This table gathers volume per atom and bulk modulus for 13 crystals of space group P3m1. All of them came from PBEsol calculations run in GPAW.

```
crystal   volume per atom (Å³)  bulk modulus (GPa)
TaVC                      12.2              251.56
TaNbMo                    16.7              217.32
ScIn2N3                   15.0              141.26
Zn3CdO4                   12.8              130.57
AlIn2P2N                  20.2               86.95
In2CS                     20.5               75.14
Al3SbAsP                  24.0               68.10
Zn2TeS                    23.3               60.66
InAlSb2                   31.5               48.99
AlIn3Sb4                  33.0               43.26
CuAgBr2                   25.1               42.65
Ge2SnTe3                  27.7               42.12
K2Sn2TeC                  27.4               31.84
```

No crystal in the table exceeded the volume per atom of AlIn3Sb4, which came to 33.0 Å³, and none fell below the 12.2 Å³ of TaVC. The bulk modulus and the volume per atom tended to move in opposite directions in this table.

The tendency did not hold for AlIn3Sb4 and K2Sn2TeC. Although AlIn3Sb4 had the higher bulk modulus, 43.26 GPa against 31.84 GPa, its volume per atom was larger (33.0 Å³ against 27.4 Å³). A similar departure appeared when TaNbMo was set beside Zn3CdO4. Although the bulk modulus of TaNbMo was higher, at 217.32 GPa to 130.57 GPa, its volume per atom was larger, at 16.7 Å³ against 12.8 Å³.